**Results for crystals of space group Fmm2: shear modulus, mean nearest-neighbour distance, bulk modulus and formation energy**

This table holds calculated shear modulus, mean nearest-neighbour distance, bulk modulus and formation energy for 7 crystals of space group Fmm2, obtained with PET-OMAD-S in UPET.

| crystal | shear modulus (GPa) | mean nearest-neighbour distance (Å) | bulk modulus (GPa) | formation energy (eV/atom) |
|---|---|---|---|---|
| CuPd5As2P2 | 20.56 | 2.368 | 123 | −0.2139 |
| Al3GaSb2As2 | 32.32 | 2.526 | 57 | −0.2324 |
| V3WSi2 | 115.97 | 2.455 | 206 | −0.4437 |
| Zr3HfGa2 | 51.87 | 2.784 | 103 | −0.4900 |
| Cs2Au2Br3Cl3 | 6.53 | 2.658 | 15 | −1.0500 |
| Cs2Ag2Br3Cl3 | 9.69 | 2.708 | 19 | −1.0971 |
| Cs2Cu2Br3Cl3 | 9.06 | 2.529 | 16 | −1.1359 |

For formation energy, the extremes were CuPd5As2P2 at −0.2139 eV/atom and Cs2Cu2Br3Cl3 at −1.1359 eV/atom. As a tendency, crystals with a higher bulk modulus also showed a higher formation energy. This did not hold for V3WSi2 and CuPd5As2P2. V3WSi2 had a higher bulk modulus (206 GPa, against 123 GPa for CuPd5As2P2), and yet its formation energy was lower: −0.4437 eV/atom against −0.2139 eV/atom. The formation energy increased steadily along Cs2Cu2Br3Cl3 −1.1359 eV/atom, Cs2Ag2Br3Cl3 −1.0971 eV/atom, Cs2Au2Br3Cl3 −1.0500 eV/atom, where only one element changed down its group.